## Crystals of space group P6_222: lattice parameter c and elastic constant C12

The following values are calculated, not measured: lattice parameter c and elastic constant C12 for 6 crystals of space group P6_222, obtained with CHGNet 0.3.0 in the chgnet package. The mean atomic mass is not a result of the calculations. It follows directly from the formula.

| crystal | c (Å) | C12 (GPa) | mean atomic mass (u) |
|---|---|---|---|
| NbSi2 | 6.5792 | 171.2 | 50 |
| MoSi2 | 6.6497 | 157.5 | 51 |
| TaSi2 | 6.5852 | 119.3 | 79 |
| NbGe2 | 6.8711 | 132.5 | 79 |
| WSi2 | 6.5715 | 116.5 | 80 |
| NbPb2 | 7.9434 | 60.4 | 169 |

The elastic constant C12 ranges from 60.4 GPa for NbPb2 to 171.2 GPa for NbSi2. There is a general tendency for the mean atomic mass to be lower in crystals whose elastic constant C12 is higher, with some departures.